## Table of band gaps for crystals that contain carbon

The table lists the band gaps of 18 crystals that contain carbon, as calculated with HSEsol in the unnamed code. The geometries used here were obtained from an earlier relaxation with PBEsol. No calculation is involved in the mean atomic mass, which is fixed by the formula.

\begin{tabular}{lrr}
\hline
crystal & band gap (eV) & mean atomic mass (u) \\
\hline
Zr4Sb4C (I4/mmm) & 0.0 & 96 \\
TiMo3CN3 (P3m1) & 0.0 & 49 \\
Zr4As4C (I4/mmm) & 0.0 & 75 \\
VIn2CS (P-6m2) & 0.0 & 65 \\
TiTaSiC3 (Imm2) & 0.0 & 49 \\
CaSbCN (R3m) & 0.7 & 47 \\
Si2C3 (R3m) & 1.1 & 18 \\
ZrSiC2 (P6\_3mc) & 1.2 & 36 \\
TiSiC2 (P6\_3mc) & 1.6 & 25 \\
HfSiC2 (P6\_3mc) & 1.6 & 58 \\
CaAsCN (R3m) & 1.8 & 35 \\
TiSiC2 (R3m) & 2.0 & 25 \\
CaPCN (R3m) & 2.2 & 24 \\
Sn2CO6 (C2) & 3.0 & 38 \\
Ti3CO8 (R3m) & 4.4 & 24 \\
Ge2CO6 (C2) & 5.6 & 28 \\
Si2CO6 (C222) & 7.8 & 18 \\
Si2CO6 (C2) & 8.1 & 18 \\
\hline
\end{tabular}

Where the mean atomic mass is higher, the band gap is usually smaller. An exception is seen for Sn2CO6 and Si2C3: Sn2CO6 has the higher mean atomic mass of the two (38 u against 18 u), yet its band gap is larger (3.0 eV against 1.1 eV). The band gap decreases steadily down the group in the series CaPCN 2.2 eV, CaAsCN 1.8 eV, CaSbCN 0.7 eV, in which only one element is varied.